**Overview of shortest interatomic distance, band gap and width of the top valence band in crystals that contain nitrogen**

This table collects 7 crystals that contain nitrogen. Their shortest interatomic distance, band gap and width of the top valence band were calculated with the unnamed code at the PBEsol level.

| crystal | structure | shortest distance (Å) | band gap (eV) | top valence band width (eV) |
|---|---|---|---|---|
| GaN | rock salt | 2.110 | 0.55 | 4.7 |
| YN | rock salt | 2.428 | 0.08 | 2.3 |
| Sr3AsN | Pm-3m | 2.520 | 0.38 | 1.6 |
| Si3N4 | P6_3/m | 1.733 | 4.19 | 1.4 |
| ZnSnN2 | Pna2_1 | 2.035 | 0.15 | 1.2 |
| AlBN2 | chalcopyrite | 1.605 | 2.69 | 1.1 |
| Si3N4 | Fd-3m | 1.776 | 3.29 | 0.8 |

The largest band gap in this set belongs to Si3N4 (P6_3/m) (4.19 eV). The smallest belongs to YN (0.08 eV). Crystals with a larger shortest interatomic distance tend to have a smaller band gap, though not in every case. One exception is GaN. Its shortest interatomic distance is larger than that of ZnSnN2 (2.110 Å against 2.035 Å), yet its band gap is larger (0.55 eV against 0.15 eV).

The band gaps here come from PBEsol, which usually underestimates them compared with measurement.